The table below lists the work function and density of states near the Fermi level of 8 films with (100) faces, calculated with PBEsol in GPAW 26.7.0.

```
crystal         crystal structure                     film  work function (eV)  DOS within 0.2 eV of the Fermi level (states/eV per atom)
Al2WMoSi2(100)                  –   8 Å, Al at the surface                 3.4                                                        0.7
Pt2SiGe(100)               Pmn2_1                    5.4 Å                 4.8                                                        0.4
Sc2InNi2(100)                   –   7 Å, Ni at the surface                 3.4                                                        0.7
Rh5Ru(100)                   C2/m                    5.7 Å                 4.9                                                        1.4
AlCoAg(100)                  I4mm                    7.2 Å                 4.2                                                        1.0
CsBa3Sr(100)                    –  11 Å, Cs at the surface                 2.1                                                        1.4
ScIrSi3(100)                 I4mm                    4.1 Å                 4.7                                                        0.6
CaZn2Ge2(100)              P4/nmm                    8.5 Å                 3.9                                                        0.3
```

At the top of the work function range sits Rh5Ru(100) with 4.9 eV. At the bottom is CsBa3Sr(100) with 2.1 eV. In this set, knowing the work function of a crystal says little about its density of states near the Fermi level.